We report the density and mean nearest-neighbour distance of 17 crystals that contain copper, calculated at the PBE+D3 level with CP2K. The mean atomic mass requires no calculation, as it is fixed by the chemical formula.

```json
[
  {"crystal": "CuBiTeO", "structure": "P4/nmm", "density (g/cm³)": 8.8, "mean atomic mass (u)": 104, "mean nearest-neighbour distance (Å)": 2.52},
  {"crystal": "LaCuTeS", "structure": "P2_1/c", "density (g/cm³)": 6.4, "mean atomic mass (u)": 91, "mean nearest-neighbour distance (Å)": 2.53},
  {"crystal": "Cu2HgSiTe4", "structure": "I-42m", "density (g/cm³)": 6.4, "mean atomic mass (u)": 108, "mean nearest-neighbour distance (Å)": 2.60},
  {"crystal": "CuAg2Sn", "structure": "Pmn2_1", "density (g/cm³)": 9.4, "mean atomic mass (u)": 99, "mean nearest-neighbour distance (Å)": 2.85},
  {"crystal": "ZnCu", "structure": "CsCl type", "density (g/cm³)": 8.6, "mean atomic mass (u)": 64, "mean nearest-neighbour distance (Å)": 2.53},
  {"crystal": "Cu2BrN", "structure": "C2", "density (g/cm³)": 5.2, "mean atomic mass (u)": 55, "mean nearest-neighbour distance (Å)": 2.00},
  {"crystal": "Cu3SbP", "structure": "P-6m2", "density (g/cm³)": 6.0, "mean atomic mass (u)": 69, "mean nearest-neighbour distance (Å)": 2.29},
  {"crystal": "Cu3AsP2Cl2", "structure": "Fmm2", "density (g/cm³)": 4.1, "mean atomic mass (u)": 50, "mean nearest-neighbour distance (Å)": 2.29},
  {"crystal": "RbCuTe", "structure": "P4/nmm", "density (g/cm³)": 5.2, "mean atomic mass (u)": 92, "mean nearest-neighbour distance (Å)": 3.01},
  {"crystal": "AlInCu2S4", "structure": "I-4", "density (g/cm³)": 4.2, "mean atomic mass (u)": 50, "mean nearest-neighbour distance (Å)": 2.31},
  {"crystal": "MgCuPCl", "structure": "P4/mmm", "density (g/cm³)": 3.6, "mean atomic mass (u)": 39, "mean nearest-neighbour distance (Å)": 2.47},
  {"crystal": "Cu3SbP2Cl2", "structure": "Fmm2", "density (g/cm³)": 4.5, "mean atomic mass (u)": 56, "mean nearest-neighbour distance (Å)": 2.31},
  {"crystal": "Sr2MgCu2Bi2O8", "structure": "I4/mmm", "density (g/cm³)": 6.8, "mean atomic mass (u)": 58, "mean nearest-neighbour distance (Å)": 2.17},
  {"crystal": "Cu2SnPbTe4", "structure": "I-4", "density (g/cm³)": 6.0, "mean atomic mass (u)": 120, "mean nearest-neighbour distance (Å)": 2.69},
  {"crystal": "InCuTe2", "structure": "I-42d", "density (g/cm³)": 5.9, "mean atomic mass (u)": 108, "mean nearest-neighbour distance (Å)": 2.65},
  {"crystal": "AlCuO2", "structure": "R-3m", "density (g/cm³)": 5.0, "mean atomic mass (u)": 31, "mean nearest-neighbour distance (Å)": 1.90},
  {"crystal": "CuAg5Sn2", "structure": "Pm", "density (g/cm³)": 9.6, "mean atomic mass (u)": 105, "mean nearest-neighbour distance (Å)": 2.88}
]
```

On the whole, the data show a positive tendency, with a larger mean nearest-neighbour distance mostly found alongside a higher mean atomic mass. Sr2MgCu2Bi2O8 and MgCuPCl run counter to this tendency. The mean atomic mass of Sr2MgCu2Bi2O8 (58 u) exceeds that of MgCuPCl (39 u), whereas the mean nearest-neighbour distance of Sr2MgCu2Bi2O8 (2.17 Å) is smaller than that of MgCuPCl (2.47 Å). The largest mean nearest-neighbour distance in the table belongs to RbCuTe (3.01 Å), and the smallest to AlCuO2 (1.90 Å).